## Band gap and electron affinity in films with (110) faces that contain nitrogen

The table lists the band gap and electron affinity of 8 films with (110) faces that contain nitrogen. All values were calculated with LDA in CP2K 2026.2. The geometries come from an earlier relaxation with PBE.

| crystal | crystal structure | film | band gap (eV) | electron affinity (eV) |
|---|---|---|---|---|
| BN(110) | zinc blende | 9.0 Å | 2.182 | 4.8 |
| InN(110) | zinc blende | 3.6 Å | 1.132 | 4.7 |
| YN(110) | rock salt | 6.9 Å | 0.968 | 2.3 |
| Y2Sc2InN5(110) | I4/mmm | 4.8 Å | 0.961 | 2.8 |
| ScAl2GaN4(110) | P4mm | 10.7 Å | 0.909 | 3.5 |
| ScN(110) | rock salt | 6.4 Å | 0.883 | 3.0 |
| Sc2AlN3(110) | I4/mmm | 8.8 Å | 0.647 | 3.3 |
| In2PN(110) | – | 8 Å, N at the surface | 0.183 | 5.0 |

The electron affinity is largest for In2PN(110), 5.0 eV, and smallest for YN(110), 2.3 eV. No consistent relation between the electron affinity and the band gap appears in this set. Split the table. The 4 crystals that contain scandium average 3.1 eV in electron affinity. The others average 4.2 eV.